**The formation energy, density and volume per atom of crystals that contain lanthanum**

Calculations with PBEsol in the unnamed code yield the formation energy, density and volume per atom of the 12 crystals that contain lanthanum in the table.

| crystal | formation energy (eV/atom) | density (g/cm³) | volume per atom (Å³) |
|---|---|---|---|
| CaLaMg4 (F-43m) | −0.11 | 2.786 | 27.437 |
| ThLaZn4 (Pmma) | −0.29 | 8.361 | 20.934 |
| La2ZnAg2Sn (Pc) | −0.43 | 7.820 | 23.983 |
| LaPd2Pt3 (Cmmm) | −0.65 | 14.281 | 18.159 |
| La2TiAlSe6 (P4/mmm) | −1.23 | 5.881 | 23.336 |
| La2HfFeS6 (Fm-3m) | −1.48 | 5.939 | 19.696 |
| Ba2LaSbO6 (R-3) | −2.69 | 6.593 | 15.899 |
| LaZrNO2 (Pmma) | −2.71 | 6.475 | 14.163 |
| LaGaO3 (Imma) | −2.77 | 7.290 | 11.691 |
| K2La2Si3O10 (I4/mmm) | −2.80 | 5.136 | 11.415 |
| LaLu3Al4O12 (Im-3m) | −3.22 | 8.005 | 9.995 |
| NaLaZr2O6 (Imm2) | −3.24 | 5.480 | 13.344 |

Where the volume per atom is larger, the formation energy is mostly higher too. An exception is NaLaZr2O6: its volume per atom is larger than that of K2La2Si3O10 (13.344 Å³ against 11.415 Å³), yet its formation energy is lower (−3.24 eV/atom against −2.80 eV/atom). No crystal in the table exceeds the volume per atom of CaLaMg4 (27.437 Å³), and none falls below that of LaLu3Al4O12 (9.995 Å³).